Below are 10 crystals of four elements. For each one, unnamed-code calculations at the PBEsol level give the product of resistivity and mean free path and density shown.

| crystal | structure | resistivity × mean free path (×10⁻¹⁶ Ω m²) | density (g/cm³) |
|---|---|---|---|
| TiCuRhW | P4mm | 12.4 | 11.71 |
| TiAlCoRh | P4mm | 14.6 | 7.58 |
| NbVCN | Pmm2 | 9.0 | 7.16 |
| Ta2WCN2 | Pm | 29.3 | 14.54 |
| TiTaCN | R3m | 8.2 | 10.36 |
| TaNbCN | Pmm2 | 10.0 | 11.37 |
| Ta2RuCN2 | Pm | 16.7 | 12.42 |
| HfTiSnN3 | I4mm | 9.5 | 9.25 |
| TiNbSi3Ge | C2 | 20.7 | 5.69 |
| TiTaSi2Ge2 | F222 | 20.1 | 8.03 |

If you sort by density, the products of resistivity and mean free path come out with no clear pattern. Of all entries, Ta2WCN2 shows the largest product of resistivity and mean free path (29.3 ×10⁻¹⁶ Ω m²) and TiTaCN the smallest (8.2 ×10⁻¹⁶ Ω m²).